## Progress table: band gaps of crystals of space group Cm that contain selenium

The table below lists the band gaps I have calculated so far for 6 crystals of space group Cm that contain selenium, using PBEsol in GPAW. The starting point was a set of structures relaxed earlier with LDA. Mean atomic masses follow from the formulas alone. They are not output of the calculations.

```
crystal,band gap (eV),mean atomic mass (u)
Be6TeSe5,3.44,48.0
Be2TeSe,3.39,56.1
Be6Te5Se,3.12,64.3
Cr3Ag3Te3SeS2,0.00,83.8
Ge2Sb2Se5,0.00,87.1
Cr3Ag3Te3Se2S,0.00,87.7
```

The 3 crystals that contain beryllium have a mean band gap of 3.32 eV, while the others average 0.00 eV. As far as I can see, the mean atomic mass tends to run against the band gap: where the band gap is larger, the mean atomic mass is usually lower.